# Computed band gap, effective electron mass and mean nearest-neighbour distance for crystals that contain oxygen

For 17 crystals that contain oxygen, the table gives the band gap, effective electron mass and mean nearest-neighbour distance as calculated with revTPSS in VASP. The mean atomic mass is not a result of the calculations but follows from the formula.

| crystal | band gap (eV) | electron mass (mₑ) | mean nearest-neighbour distance (Å) | mean atomic mass (u) |
|---|---|---|---|---|
| Yb4SO3 (Pm-3m) | 2.554 | 0.39 | 2.50 | 97 |
| BSbO4 (P6_422) | 2.239 | 0.41 | 1.54 | 33 |
| Li2SnTeO6 (R3) | 2.086 | 0.44 | 1.96 | 36 |
| Sr2NbBiO6 (I4/m) | 1.973 | 0.60 | 2.17 | 57 |
| Zr2SiGeO8 (Imm2) | 2.332 | 0.44 | 1.87 | 34 |
| SrZrO3 (cubic perovskite) | 3.409 | 0.50 | 2.25 | 45 |
| BaO (rock salt) | 2.009 | 0.47 | 2.79 | 77 |
| Sr2NbSbO6 (I4/m) | 0.937 | 0.46 | 2.16 | 49 |
| LiBO2 (P2_1/c) | 5.808 | 0.60 | 1.50 | 12 |
| HfGeO4 (R-3m) | 1.544 | 0.35 | 2.12 | 53 |
| Mg2TiSnO6 (P4/mmm) | 1.052 | 0.28 | 2.08 | 31 |
| BaSrZr2O6 (R3m) | 3.338 | 0.49 | 2.26 | 50 |
| NaCrO2 (C2/m) | 1.961 | 1.49 | 2.10 | 27 |
| TiGe2O6 (C2/c) | 3.367 | 1.68 | 1.77 | 32 |
| VAg3O4 (C2/c) | 0.741 | 1.22 | 1.93 | 55 |
| LiBiO3 (R-3c) | 0.719 | 0.49 | 1.95 | 53 |
| Sr2ZnTeO6 (Fm-3m) | 1.386 | 0.23 | 2.12 | 46 |

Of the crystals listed, TiGe2O6 has the largest effective electron mass, at 1.68 mₑ, and Sr2ZnTeO6 the smallest effective electron mass, at 0.23 mₑ. No clear relation between band gap and effective electron mass emerges from the table. Sr2NbBiO6 and NaCrO2 have nearly the same band gap, 1.973 eV and 1.961 eV, but clearly different values of effective electron mass, 0.60 mₑ and 1.49 mₑ.